Listed below are the lattice parameter c and Young's modulus of 6 crystals of space group Pmm2 that contain tellurium. All values were calculated at the MACE-MPA-0+D3(BJ) level, with MACE 0.3.16 used throughout.

```json
[
  {"crystal": "W3MoTe8", "c (Å)": 6.12, "Young's modulus (GPa)": 67.02},
  {"crystal": "BeCd2HgTe4", "c (Å)": 6.39, "Young's modulus (GPa)": 37.97},
  {"crystal": "ZnCdHg2Te4", "c (Å)": 6.45, "Young's modulus (GPa)": 37.08},
  {"crystal": "Cd4Hg4Te6SeS", "c (Å)": 6.37, "Young's modulus (GPa)": 33.29},
  {"crystal": "Cd8Te6SeS", "c (Å)": 6.35, "Young's modulus (GPa)": 32.35},
  {"crystal": "Hg8Te6SeS", "c (Å)": 6.38, "Young's modulus (GPa)": 32.03}
]
```

The largest lattice parameter c in the table is found for ZnCdHg2Te4 (6.45 Å), and the smallest for W3MoTe8 (6.12 Å). Within this table, the Young's modulus shows no recognisable trend with the lattice parameter c.